Maximum gap near the Fermi level and distance to the site's neighbours for a set of point defects in crystals that contain bromine

The table below lists the maximum gap near the Fermi level and distance to the site's neighbours of 8 point defects in crystals that contain bromine, all calculated with rev-vdW-DF2 in VASP.

\begin{tabular}{lrrrr}
\hline
crystal & crystal structure & defect & max. gap near the Fermi level (eV) & mean distance to neighbours (Å) \\
\hline
InBr & Cmcm & S-doped, cell of 24 atoms & 0.6 & 2.86 \\
BiBr3 & C2/m & Sn-doped, cell of 32 atoms & 1.5 & 2.82 \\
TiBr3 & R-3 & 25\% Mn & 0.8 & 2.62 \\
AuBr & P4\_2/ncm & 6.25\% Pt & 1.0 & 2.45 \\
Ga2AsBr & R3m & 14.3\% S, −0.5\% biaxial strain in the (0001) plane & 1.0 & 2.41 \\
Bi2BrClO2 & P4mm & Pb-doped, cell of 24 atoms & 2.0 & 2.41 \\
BeBr2 & Ibam & 25\% Se & 3.4 & 2.19 \\
BrF3 & Cmc2\_1 & 12.5\% Te & 2.1 & 1.89 \\
\hline
\end{tabular}

There is a tendency, rather than a strict rule, for a larger distance to the site's neighbours to accompany a smaller maximum gap near the Fermi level. The trend does not hold for Sn-doped BiBr3 and AuBr with 6.25% Pt. Although the distance to the site's neighbours of Sn-doped BiBr3 is larger (2.82 Å against 2.45 Å), its maximum gap near the Fermi level of 1.5 eV is larger than the 1.0 eV of AuBr with 6.25% Pt. The distance to the site's neighbours ranges from 1.89 Å for BrF3 with 12.5% Te up to 2.86 Å for S-doped InBr.